The maximum zone-centre phonon frequency without LO shift, Debye temperature and elastic constant C44 of 14 crystals of two elements were calculated with PBEsol, using VASP, and are collected in the table.

| crystal | structure | max. phonon at Γ, no LO shift (cm⁻¹) | elastic Debye temperature (K) | C44 (GPa) |
|---|---|---|---|---|
| Sr2Hg | I4/mmm | 118.3 | 158.0 | 13.5 |
| PdTe2 | Pa-3 | 165.3 | 213.5 | 27.7 |
| ThCu2 | P6/mmm | 196.0 | 236.5 | 36.4 |
| SrGe2 | CdI2 type | 222.3 | 271.4 | 40.4 |
| CaIr2 | cubic Laves | 237.5 | 291.2 | 83.5 |
| SrP | P-62m | 423.4 | 308.1 | 32.6 |
| LiPd | WC type | 416.1 | 329.9 | 23.4 |
| LaGa2 | P6/mmm | 247.1 | 335.9 | 60.2 |
| Nb2C | CdI2 type | 633.0 | 381.5 | 34.0 |
| NiCu3 | P-6m2 | 278.2 | 399.0 | 51.0 |
| SiO2 | I-42d | 1110.3 | 465.6 | 19.5 |
| NiO | P4_2/mmc | 670.9 | 467.6 | 42.6 |
| Co3Ni | P4/mmm | 260.0 | 525.4 | 165.9 |
| YB6 | Pm-3m | 1371.1 | 719.9 | 34.2 |

For the majority of entries, a higher Debye temperature is accompanied by a higher maximum zone-centre phonon frequency without LO shift. The tendency does not hold for Co3Ni relative to Nb2C: with 525.4 K against 381.5 K, Co3Ni has the higher Debye temperature, but its maximum zone-centre phonon frequency without LO shift of 260.0 cm⁻¹ is lower than that of Nb2C, 633.0 cm⁻¹. A similar departure occurs for LaGa2 and SrP. Although LaGa2 has the higher Debye temperature (335.9 K, compared with 308.1 K for SrP), the maximum zone-centre phonon frequency without LO shift of LaGa2 is lower, at 247.1 cm⁻¹ against 423.4 cm⁻¹. The maximum zone-centre phonon frequency without LO shift ranges from 118.3 cm⁻¹ for Sr2Hg to 1371.1 cm⁻¹ for YB6.